# Table of point defects in crystals that contain indium with their change in volume per atom and distance to the site's neighbours

I calculated the change in volume per atom and distance to the site's neighbours for 17 point defects in crystals that contain indium with MACE-MPA-0+D3(BJ), using MACE, and put the results in the table below.

| crystal | crystal structure | defect | change in volume (%) | mean distance to neighbours (Å) |
|---|---|---|---|---|
| Ga2InN3 | R3 | As-doped, cell of 24 atoms | 6.488 | 2.3986 |
| ZnIn2S4 | R3m | 25% Sb | 6.026 | 2.9343 |
| Ga2InCuO4 | P-6m2 | F-doped, cell of 32 atoms | 2.176 | 2.1297 |
| GaIn2N3 | P3m1 | 25% Cd | 0.976 | 2.2138 |
| GaIn3O6 | R3 | Zn-doped, cell of 40 atoms | 0.806 | 2.1385 |
| Al2GaInN4 | P3m1 | Mg-doped, cell of 32 atoms | 0.609 | 2.0476 |
| Sc2Al2InN5 | R-3m | 12.5% Zr | 0.520 | 2.2088 |
| AlGaIn2Sb4 | P-4m2 | Ti-doped, cell of 32 atoms | 0.468 | 2.6751 |
| Al2In3As4N | R3m | Zn-doped, cell of 30 atoms | 0.428 | 2.4521 |
| GaIn3Se3S | P3m1 | 16.7% Cd | 0.321 | 2.5912 |
| Ga4In2AsP5 | Cm | Hg-doped, cell of 24 atoms | −0.101 | 2.5208 |
| In2SeS | P-6m2 | Zn-doped, cell of 32 atoms | −0.409 | 2.5292 |
| Ga3InTe4 | P3m1 | 6.25% Cl, +2% biaxial strain in the (0001) plane | −0.876 | 2.5919 |
| GaInN2 | P3m1 | 8.33% Si | −2.960 | 1.7652 |
| InAs | zinc blende | 6.25% B | −3.800 | 2.1945 |
| AlGa3In2N6 | Cm | Si-doped, cell of 24 atoms | −4.453 | 1.7817 |
| Ga3In3Sb5P | Pm | 20% Si | −4.543 | 2.5427 |

As far as this table goes, the change in volume per atom doesn't follow the distance to the site's neighbours in any consistent way. The mean distance to the site's neighbours is 2.6849 Å among the 3 crystals that contain sulfur and 2.2615 Å among the remaining ones.